For 10 point defects in crystals that contain rhodium, we calculated the maximum shift of a host atom, outward shift of the neighbours and defect formation energy with PET-OMat-S, using UPET 0.3.1, and collect the results here.

| crystal | crystal structure | defect | max. shift of a host atom (Å) | mean outward shift of neighbours (Å) | defect formation energy (eV) |
|---|---|---|---|---|---|
| PtRh | R-3m | Pt vacancy, cell of 31 atoms | 0.08 | -0.05 | 1.16 |
| Al4CuRh | I422 | Cu vacancy, cell of 23 atoms | 0.04 | -0.03 | 0.93 |
| AlRh3 | P6_3/mmc | Rh vacancy, cell of 23 atoms | 0.08 | -0.03 | 1.46 |
| Al2PtRh | P4/mmm | Rh-on-Pt antisite, −2.25% biaxial strain in the (001) plane, cell of 32 atoms | 0.03 | -0.02 | -0.23 |
| Nb3Rh | Pm-3n | Rh-on-Nb antisite, cell of 32 atoms | 0.03 | -0.02 | -0.43 |
| Rh6GePb | P-6m2 | Rh vacancy (site 2 of 2), cell of 23 atoms | 0.23 | -0.02 | 0.70 |
| RhGe | Pnma | Ge vacancy, cell of 31 atoms | 0.12 | 0.01 | 2.65 |
| Al3Rh | Cu3Au type | Al-on-Rh antisite, cell of 32 atoms | 0.03 | 0.03 | 3.17 |
| Rh2As | antifluorite | As-on-Rh antisite, cell of 24 atoms | 0.12 | 0.12 | 1.66 |
| BaRh2 | cubic Laves | Rh vacancy, cell of 23 atoms | 0.19 | 0.14 | 0.48 |

Here the defect formation energy does not follow the outward shift of the neighbours in any obvious way. In this set, the defect formation energy is highest for the Al-on-Rh antisite in Al3Rh (3.17 eV) and lowest for the Rh-on-Nb antisite in Nb3Rh (-0.43 eV). All defects are taken as neutral. Their energies refer to atoms exchanged with the pure elements.